**Bulk modulus, Poisson's ratio, minimum optical phonon frequency and linear thermal expansion coefficient at 300 K computed for a set of crystals that contain sulfur**

Computed values of the bulk modulus, Poisson's ratio, minimum optical phonon frequency and linear thermal expansion coefficient at 300 K are given for 13 crystals that contain sulfur. We used PET-OMAD-S within UPET.

| crystal | structure | bulk modulus (GPa) | Poisson's ratio | min. optical phonon at Γ (cm⁻¹) | linear thermal expansion at 300 K (×10⁻⁶/K) |
|---|---|---|---|---|---|
| LiGaS2 | I-42d | 45.27 | 0.294 | 112.58 | 9.17 |
| AlPS4 | I-4 | 23.92 | 0.231 | 95.24 | 15.51 |
| ReTeS | F-43m | 86.50 | 0.303 | 85.88 | -0.92 |
| GaCuS2 | I-42d | 83.15 | 0.320 | 78.09 | 7.68 |
| HfS2 | P2_1/c | 68.05 | 0.238 | 70.97 | 6.15 |
| Ga2S3 | Cc | 32.52 | 0.191 | 69.85 | 14.71 |
| MgCdS2 | R3m | 57.89 | 0.367 | 57.52 | 5.01 |
| Zn2CdSe2S | I-4m2 | 62.32 | 0.328 | 48.48 | 6.12 |
| CdSO4 | Cmcm | 58.91 | 0.299 | 46.50 | 8.99 |
| SnPb2S3 | P-3m1 | 52.86 | 0.293 | 44.84 | 28.82 |
| MgCd2Te2S | I-4m2 | 43.32 | 0.368 | 35.54 | 3.31 |
| Mg2HgS3 | P3m1 | 56.76 | 0.371 | 34.82 | 2.59 |
| Cd3Te2S | I-4m2 | 44.55 | 0.358 | 31.64 | 4.06 |

At 28.82 ×10⁻⁶/K, SnPb2S3 shows the largest linear thermal expansion coefficient at 300 K of the set. ReTeS shows the smallest, with -0.92 ×10⁻⁶/K. A higher Poisson's ratio usually goes with a smaller linear thermal expansion coefficient at 300 K in this set. Compare MgCdS2 with ReTeS. The Poisson's ratio is higher for MgCdS2 (0.367 against 0.303). The linear thermal expansion coefficient at 300 K is larger for MgCdS2 (5.01 ×10⁻⁶/K against -0.92 ×10⁻⁶/K). Consider LiGaS2 and SnPb2S3. Their Poisson's ratios are close (0.294 and 0.293). Their linear thermal expansion coefficients at 300 K are clearly different (9.17 ×10⁻⁶/K and 28.82 ×10⁻⁶/K).